All values in the table come from PBEsol calculations in VASP 6.6.1, and they cover the maximum atomic spin moment and distance to the site's neighbours of 6 point defects in crystals that contain bismuth.

| crystal | crystal structure | defect | max. spin moment of an atom (μB) | mean distance to neighbours (Å) |
|---|---|---|---|---|
| MnBiSbTe4 | – | Sn-doped, sheet, cell of 28 atoms | 4.1 | 3.0859 |
| Bi2SeO2 | I4/mmm | Gd-doped, cell of 25 atoms | 6.8 | 2.2965 |
| LaBiO3 | R3c | Ge-doped, cell of 30 atoms | 0.3 | 2.2088 |
| BiBrO | – | Sn-doped, sheet, cell of 24 atoms | 0.3 | 2.1993 |
| LaFeBi2O6 | R3 | Mg-doped, cell of 40 atoms | 3.9 | 2.1798 |
| KBiF6 | P4_2/mcm | Si-doped, cell of 32 atoms | 0.2 | 1.6978 |

Of all the crystals here, Sn-doped MnBiSbTe4 has the largest distance to the site's neighbours (3.0859 Å) and Si-doped KBiF6 the smallest (1.6978 Å). Crystals with a larger maximum atomic spin moment mostly have a larger distance to the site's neighbours as well, though not in every case. Compare Mg-doped LaFeBi2O6 with Ge-doped LaBiO3. The maximum atomic spin moment of Mg-doped LaFeBi2O6 is larger (3.9 μB against 0.3 μB), and still its distance to the site's neighbours of 2.1798 Å is smaller than that of Ge-doped LaBiO3, which is 2.2088 Å.